This table covers band gaps for 13 crystals that contain hafnium. The numbers come from calculations. They were run in VASP with G0W0@PBEsol. The crystal structures were relaxed beforehand with PBEsol. The atomic mass values are not results of the calculations. They follow from the composition in the formula.

```
crystal              band gap (eV)  mean atomic mass (u)
ZrHfS4 (P-4m2)               1.340                  66.3
Hf4CoIr3Sb4 (P-43m)          1.446                 153.0
ZrHfW2N4O4 (P1)              1.450                  63.1
HfSn2O6 (I4/mmm)             1.748                  56.9
HfTi3O8 (P2/m)               3.492                  37.5
Hf2SiGeO8 (P-4m2)            4.963                  48.8
BaSrHf2O6 (R3m)              5.311                  67.8
KLaHf2O6 (Amm2)              5.384                  63.1
Zr3HfO8 (P-4m2)              5.792                  48.3
Zr3HfO8 (P-42m)              5.804                  48.3
ZrHf3O8 (Amm2)               6.035                  62.9
HfO2 (Pca2_1)                6.118                  70.2
ZrHf3O8 (P-42m)              6.129                  62.9
```

The top value of the band gap belongs to ZrHf3O8 (P-42m): 6.129 eV. The bottom value belongs to ZrHfS4: 1.340 eV. There is no clear trend between the mean atomic mass and the band gap. High and low values are mixed. A calculated result says nothing about synthesis. Some of these crystals have only been predicted.